# Maximum atomic spin moment and density of states near the Fermi level of films with (111) faces

Calculated maximum atomic spin moment and density of states near the Fermi level of 14 films with (111) faces (WC, FLEUR). The structures used here were relaxed with PBE in advance.

| crystal | crystal structure | film | max. spin moment of an atom (μB) | DOS within 0.2 eV of the Fermi level (states/eV per atom) |
|---|---|---|---|---|
| Co2Ag(111) | – | 7 Å, Co at the surface | 2.0 | 2.046 |
| Co2WSi3(111) | – | 12 Å, W at the surface | 0.0 | 0.540 |
| Fe(111) | bcc | 9.0 Å | 2.8 | 1.172 |
| Fe3Ge(111) | Cu3Au type | 10.5 Å | 2.3 | 0.622 |
| Ni3Pt(111) | Cu3Au type | 6.3 Å | 0.8 | 1.873 |
| Ni2Au3(111) | – | 12 Å, Ni at the surface | 0.7 | 1.535 |
| FeSi2(111) | fluorite | 15.6 Å | 0.0 | 0.864 |
| MnPt3(111) | Cu3Au type | 11.3 Å | 4.0 | 0.933 |
| Ni(111) | fcc | 12.2 Å | 0.7 | 1.797 |
| Fe3Pd(111) | Cu3Au type | 8.6 Å | 2.9 | 1.220 |
| Ti4Ta2Ni3(111) | – | 10 Å, Ta at the surface | 0.2 | 1.815 |
| Fe2Ag(111) | – | 7 Å, Fe at the surface | 3.1 | 1.687 |
| FeNi3(111) | Cu3Au type | 4.1 Å | 2.9 | 1.214 |
| CoRh(111) | – | 9 Å, Co at the surface | 2.0 | 1.696 |

These entries show no clear dependence of the maximum atomic spin moment on the density of states near the Fermi level.